For 6 crystals that contain lead, the density, mean nearest-neighbour distance and net spin moment per atom were calculated with PBEsol in GPAW 26.7.0 and are given in the table. The mean atomic mass follows from the chemical formula alone.

```
crystal             density (g/cm³)  mean atomic mass (u)  mean nearest-neighbour distance (Å)  net moment per atom (μB)
BaNbCrPbO6 (F-43m)            7.759                    59                                2.148                     0.300
Rh2Pb2O5 (P4/mmm)             9.553                    78                                2.140                     0.183
ReWPb2O6 (Fm-3m)             11.685                    88                                2.141                     0.013
MnPb (P2_13)                 11.321                   131                                2.795                     1.495
FePb (P6/mmm)                11.426                   132                                2.715                     1.116
HfFePb (P-62m)               13.254                   147                                2.676                     0.425
```

As a tendency, the mean nearest-neighbour distance increases with the net spin moment per atom. An exception appears when Rh2Pb2O5 is compared with ReWPb2O6. With a net spin moment per atom of 0.183 μB against 0.013 μB, Rh2Pb2O5 has the larger net spin moment per atom, while its mean nearest-neighbour distance (2.140 Å) is smaller than that of ReWPb2O6 (2.141 Å).